**Crystals of the CdI2 type: density, lattice parameter c and minimum optical phonon frequency**

The table lists the density, lattice parameter c and minimum optical phonon frequency of 7 crystals of the CdI2 type. All values were calculated with MACE-MPA-0+D3(BJ) in MACE.

| crystal | density (g/cm³) | c (Å) | min. optical phonon at Γ (cm⁻¹) |
|---|---|---|---|
| PtS2 | 7.854 | 5.021 | 276.8 |
| SiS2 | 2.814 | 5.906 | 230.2 |
| SnS2 | 4.559 | 5.754 | 200.8 |
| HfS2 | 6.220 | 5.779 | 174.2 |
| ZrSe2 | 5.613 | 6.121 | 132.0 |
| HfSe2 | 7.787 | 6.014 | 121.6 |
| SnSe2 | 5.942 | 6.135 | 116.8 |

Minimum optical phonon frequency and lattice parameter c tend to move in opposite directions. Where the minimum optical phonon frequency is higher, the lattice parameter c is usually smaller. Compare SiS2 with SnS2. The minimum optical phonon frequency is 230.2 cm⁻¹ for SiS2 and 200.8 cm⁻¹ for SnS2. The lattice parameter c, however, is 5.906 Å for SiS2 and 5.754 Å for SnS2, so that of SiS2 is larger. The 4 crystals that contain sulfur have a mean minimum optical phonon frequency of 220.5 cm⁻¹. For the others, the mean is 123.5 cm⁻¹.